SevenNet-l3i5 calculations in SevenNet supplied the volume per atom and density of the 12 crystals of four elements in the following table. The mean atomic mass is not a calculated result. It follows directly from the chemical formula. The calculations cannot tell whether each of these crystals can be made, and a number of them are purely hypothetical.

```
crystal      structure  volume per atom (Å³)  mean atomic mass (u)  density (g/cm³)
MgCdPb2Sb4         I-4                  38.6                   130             5.59
Ge3SnTe2Se2         Pm                  27.5                    94             5.66
ScPb2BiO6        Fm-3m                  14.6                    76             8.69
BaNi2AsP          I4mm                  19.6                    72             6.11
Ba2TiSnS6         P4mm                  26.9                    63             3.92
Mg2CdAsP          P3m1                  21.3                    53             4.17
GaInCdO4           R3m                  13.3                    52             6.43
HfGe2SnO8          I-4                  10.7                    48             7.38
Sr2TiRuO6       P4/mbm                  12.3                    42             5.65
MgZn2CdO4         Amm2                  14.1                    41             4.89
NbSi5SnC5           Pm                  13.4                    34             4.26
YSc6AlN8            Pm                  11.7                    31             4.43
```

MgCdPb2Sb4 shows the largest volume per atom in the table (38.6 Å³), HfGe2SnO8 the smallest (10.7 Å³). The volume per atom and the mean atomic mass broadly go together: crystals whose volume per atom is larger mostly have a higher mean atomic mass. An exception is NbSi5SnC5: its volume per atom is larger than that of HfGe2SnO8 (13.4 Å³ against 10.7 Å³), yet its mean atomic mass is lower (34 u against 48 u). The same holds for Ba2TiSnS6 relative to ScPb2BiO6. Its volume per atom is larger (26.9 Å³ against 14.6 Å³), while its mean atomic mass is lower (63 u against 76 u).